Crystals that contain indium and their mean nearest-neighbour distance, formation energy and density

Listed here are 11 crystals that contain indium together with their mean nearest-neighbour distance, formation energy and density. The calculations used PBE as implemented in VASP. Only the mean atomic mass is not calculated. It is fixed by the formula.

| crystal | structure | mean nearest-neighbour distance (Å) | formation energy (eV/atom) | mean atomic mass (u) | density (g/cm³) |
|---|---|---|---|---|---|
| Sc2Hf2InN5 | R-3m | 2.27 | -1.4803 | 63.17 | 7.99 |
| Al4In4Sb3AsP4 | R3m | 2.49 | -0.2622 | 70.71 | 4.29 |
| InAuTe2 | R3m | 2.79 | -0.2192 | 141.75 | 6.77 |
| Ga2In2Sb2AsP | Pm | 2.55 | -0.1575 | 89.81 | 5.14 |
| GaInSb2 | P-4m2 | 2.75 | -0.1275 | 107.02 | 5.35 |
| Ga3InSb4 | P3m1 | 2.72 | -0.1239 | 101.38 | 5.32 |
| Ga3InBiSb2P | Cm | 2.59 | -0.0979 | 100.93 | 5.62 |
| In2TlP3 | I-4m2 | 2.59 | -0.0817 | 87.82 | 5.37 |
| In3AuSn | Cm | 2.98 | -0.0571 | 132.03 | 8.36 |
| InCu2Au | F-43m | 2.76 | -0.0073 | 109.72 | 11.28 |
| In3BN4 | Pm | 1.88 | 0.1217 | 51.41 | 6.42 |

As a rule, the entries with a higher mean atomic mass are also those with a larger mean nearest-neighbour distance. InAuTe2 and In3AuSn go against this: InAuTe2 has the higher mean atomic mass of the two (141.75 u against 132.03 u), yet its mean nearest-neighbour distance is smaller, 2.79 Å against 2.98 Å. The largest mean nearest-neighbour distance in the table belongs to In3AuSn, at 2.98 Å, and the smallest to In3BN4, at 1.88 Å.